This exercise uses calculated data for 13 crystals that contain mercury. The table gives formation energy, density and Debye temperature, obtained with PET-OMat-S in UPET 0.3.1.

| crystal | structure | formation energy (eV/atom) | density (g/cm³) | elastic Debye temperature (K) |
|---|---|---|---|---|
| Mg2BeCd2HgS6 | Pm | -0.84 | 4.067 | 260.24 |
| Zn3Cd2HgS6 | P1 | -0.64 | 4.875 | 254.72 |
| Cd5HgTe4Se2 | P3m1 | -0.44 | 5.770 | 156.87 |
| CdHgS2 | R3m | -0.38 | 5.897 | 191.76 |
| Zn2Hg3Se2S3 | Cm | -0.38 | 6.449 | 200.70 |
| Ac2ZnHg | Heusler | -0.35 | 9.422 | 132.50 |
| CdHg5Se6 | Pm | -0.26 | 7.170 | 152.10 |
| CdHg4S5 | P3m1 | -0.23 | 6.650 | 174.06 |
| CdHg4S5 | I-4m2 | -0.23 | 6.660 | 179.67 |
| CdHg6Te4Se3 | R3m | -0.21 | 7.154 | 143.11 |
| Hg5Te4Se | Imm2 | -0.16 | 7.412 | 138.10 |
| HgS | zinc blende | -0.12 | 7.160 | 173.14 |
| Mn2HgTe3 | I-4m2 | -0.12 | 5.722 | 151.47 |

Look at the column for the Debye temperature. Its largest entry, 260.24 K, is that of Mg2BeCd2HgS6. Its smallest entry, 132.50 K, is that of Ac2ZnHg. Compare any two crystals in the table. In most cases, the one with the higher density has the lower Debye temperature. An exception to the trend: CdHg4S5 (I-4m2) has a higher density than Mn2HgTe3 (6.660 g/cm³ against 5.722 g/cm³), but a higher Debye temperature (179.67 K against 151.47 K). Of the crystals in the table, 7 contain sulfur. Their average Debye temperature is 204.90 K. For the remaining crystals the average is 145.69 K.